## Calculated volume per atom and lattice parameter c for crystals of space group Cmcm that contain platinum

The table lists volume per atom and lattice parameter c for 6 crystals of space group Cmcm that contain platinum, calculated at the EAM level with LAMMPS. Mean atomic masses are taken from the formulas, not from the calculations.

| crystal | mean atomic mass (u) | volume per atom (Å³) | c (Å) |
|---|---|---|---|
| Au2Pt | 196.34 | 16.258 | 4.05 |
| Pd2Pt | 135.97 | 14.652 | 3.88 |
| Cu3Ag3Pt | 101.33 | 14.345 | 3.91 |
| FePd6Pt | 111.18 | 14.291 | 5.45 |
| Fe2CoPt | 91.43 | 11.605 | 4.04 |
| FeNi6Pt | 75.39 | 11.125 | 5.02 |

A larger volume per atom generally goes with a higher mean atomic mass across these crystals. Cu3Ag3Pt and FePd6Pt go against this tendency: Cu3Ag3Pt has the larger volume per atom (14.345 Å³ against 14.291 Å³), yet its mean atomic mass is lower (101.33 u against 111.18 u). The 3 crystals that contain iron have a mean volume per atom of 12.340 Å³, the others one of 15.085 Å³.